The elastic constant C44, volume per atom and Young's modulus shown here for 15 crystals of space group P-3m1 were not measured but calculated, with PBE+D3(BJ) as implemented in the unnamed code.

| crystal | C44 (GPa) | volume per atom (Å³) | Young's modulus (GPa) |
|---|---|---|---|
| Bi3Te2O | 19.24 | 27.72 | 41.64 |
| GeSnSe4 | 10.10 | 23.76 | 46.79 |
| Hf3SnSe8 | 10.68 | 24.84 | 49.73 |
| Zr3PtSe8 | 14.35 | 23.35 | 54.42 |
| HfTiTe4 | 24.59 | 26.84 | 62.88 |
| Hf2TiSe6 | 16.39 | 23.02 | 66.55 |
| HfTiSe4 | 17.75 | 22.38 | 68.53 |
| Ti2SnS6 | 13.30 | 19.72 | 68.80 |
| NbSnS4 | 15.18 | 20.39 | 71.79 |
| ZrHf4Ti3S16 | 13.96 | 20.43 | 73.18 |
| ZrPtSe2S2 | 22.26 | 20.99 | 79.37 |
| ZnH2O2 | 25.88 | 8.16 | 82.49 |
| TiPtS4 | 25.77 | 18.19 | 86.61 |
| TaWS4 | 13.17 | 18.12 | 94.14 |
| Mo2Se3S | 21.58 | 19.10 | 101.35 |

A tendency was apparent for the Young's modulus to be lower in crystals whose volume per atom was larger. A comparison of ZrPtSe2S2 and Ti2SnS6 gave a contrary result: ZrPtSe2S2 had a larger volume per atom (20.99 Å³, against 19.72 Å³ for Ti2SnS6), but its Young's modulus was higher (79.37 GPa, against 68.80 GPa). Among these crystals, ZnH2O2 had the smallest volume per atom (8.16 Å³) and Bi3Te2O the largest (27.72 Å³).